**Crystals that contain tellurium and their elastic constant C12, electronic permittivity and elastic constant C13**

Each row is one of 9 crystals that contain tellurium, and the columns give its elastic constant C12, electronic permittivity and elastic constant C13 as calculated with PBE using VASP.

```
crystal               C12 (GPa)  electronic relative permittivity  C13 (GPa)
K6ZnTe4 (P6_3mc)           11.4                             4.303      10.45
SrLi4Te2Br2 (P4/mmm)        7.8                             3.843      12.20
Mg3Te2Se (P6_3mc)          29.6                             5.278      25.43
Mg3TeSeS (P3m1)            31.4                             4.848      27.66
MgZnTe2 (P3m1)             27.9                             7.043      22.90
HgWTeO6 (P-42_1m)          58.1                             4.997      19.22
La2ZnP2Te (P-6m2)          35.3                             8.229      34.32
NaLiTe (P4/nmm)             6.0                             5.201      15.22
LiNbTeO6 (R3)              16.8                             5.272      73.63
```

Crystals with a higher electronic permittivity mostly have a higher elastic constant C13 as well. Not every pair follows this. For MgZnTe2 and Mg3TeSeS the electronic permittivity is 7.043 and 4.848, and the elastic constant C13 is 22.90 GPa and 27.66 GPa, so MgZnTe2 has the higher electronic permittivity but the lower elastic constant C13. Averaged over the 3 crystals that contain zinc, the electronic permittivity is 6.525. The remaining crystals average 4.906. Among these crystals, SrLi4Te2Br2 has the lowest electronic permittivity (3.843) and La2ZnP2Te the highest (8.229). Compare NaLiTe and LiNbTeO6: the electronic permittivity is almost equal (5.201 against 5.272), while the elastic constant C13 is 15.22 GPa against 73.63 GPa.